**Results for crystals that contain silicon: calculated effective hole mass and minimum direct gap**

This table reports calculated effective hole mass and minimum direct gap for 13 crystals that contain silicon. All values come from GLLB-SC calculations performed in GPAW. The calculations were performed on structures that had been relaxed with PBE beforehand.

| crystal | hole mass (mₑ) | minimum direct gap (eV) |
|---|---|---|
| Si4Sn (Cm) | 0.21 | 0.839 |
| Si9Sn (I-4) | 0.23 | 1.653 |
| GeSiC2 (P-4m2) | 0.42 | 2.908 |
| Si5GeC6 (P3m1) | 0.56 | 4.316 |
| Si3Ge3N8 (Imm2) | 0.67 | 3.805 |
| Sr3SiSe (P3m1) | 0.76 | 1.786 |
| TiSi5C6 (P3m1) | 0.90 | 2.117 |
| SiGe3O8 (Immm) | 1.56 | 3.873 |
| SiO2 (rutile) | 1.61 | 8.234 |
| TiSi3O8 (Immm) | 2.05 | 3.969 |
| TiSiO4 (I4_1md) | 2.21 | 3.728 |
| Si2SnO6 (C222) | 2.23 | 6.172 |
| Sc2Si2O7 (C2/m) | 3.20 | 7.992 |

The data suggest a general tendency: where the minimum direct gap is larger, the effective hole mass is usually larger too. One departure from the trend concerns Si5GeC6 and TiSiO4. With 4.316 eV against 3.728 eV, Si5GeC6 has the larger minimum direct gap, but its effective hole mass (0.56 mₑ) is smaller than that of TiSiO4 (2.21 mₑ). Taking separately the 6 crystals that contain oxygen, one finds a mean effective hole mass of 2.14 mₑ for them and of 0.54 mₑ for the rest.